### Computed minimum direct gap, ionisation energy and electron affinity for films with (11-20) faces that contain arsenic

For 11 films with (11-20) faces that contain arsenic I computed the minimum direct gap, ionisation energy and electron affinity with PBE+D3(BJ). The calculations were carried out in CP2K 2026.2, and the table summarizes the results. All calculations start from structures that I relaxed previously with PBEsol.

```
crystal           crystal structure    film  minimum direct gap (eV)  ionisation energy (eV)  electron affinity (eV)
LaZnAgAs2(11-20)               P3m1   8.6 Å                     0.74                     3.8                     3.1
In2SbAs(11-20)                  R3m   6.7 Å                     0.62                     4.7                     4.4
GaIn2As3(11-20)                P3m1   6.3 Å                     0.76                     4.8                     4.4
GaAs(11-20)                wurtzite  12.0 Å                     1.25                     4.9                     3.7
Mg2AsI(11-20)                   R3m   6.6 Å                     1.48                     5.0                     3.5
In2AsN(11-20)                  P3m1   3.9 Å                     1.39                     5.1                     3.7
Ga2InAs2P(11-20)               P3m1   6.1 Å                     0.68                     5.1                     4.7
AlGaInAs3(11-20)               P3m1   4.1 Å                     1.89                     5.2                     3.5
Al4SbAsP2(11-20)                R3m   8.0 Å                     1.20                     5.2                     4.3
Cd2AsCl(11-20)                  R3m   6.6 Å                     1.45                     5.3                     3.8
Al3AsP2(11-20)                 P3m1   3.9 Å                     2.28                     5.9                     3.7
```

I observe a general tendency for the minimum direct gap to be larger in crystals whose ionisation energy is higher, with some exceptions. I find a departure from this tendency in Al4SbAsP2(11-20) and Mg2AsI(11-20). The ionisation energy is 5.2 eV for Al4SbAsP2(11-20) and 5.0 eV for Mg2AsI(11-20), so it is higher for Al4SbAsP2(11-20), yet the minimum direct gap of Al4SbAsP2(11-20), 1.20 eV, is smaller than the 1.48 eV of Mg2AsI(11-20).

I also find the opposite behaviour for Ga2InAs2P(11-20) and GaAs(11-20), where the higher ionisation energy belongs to Ga2InAs2P(11-20) (5.1 eV, compared with 4.9 eV for GaAs(11-20)) but the minimum direct gap of Ga2InAs2P(11-20), 0.68 eV, is smaller than the 1.25 eV obtained for GaAs(11-20). The mean ionisation energy is 5.4 eV among the 3 crystals that contain aluminium and 4.8 eV among those that do not. At 5.9 eV, the ionisation energy of Al3AsP2(11-20) is the highest in the table. The lowest ionisation energy, 3.8 eV, belongs to LaZnAgAs2(11-20).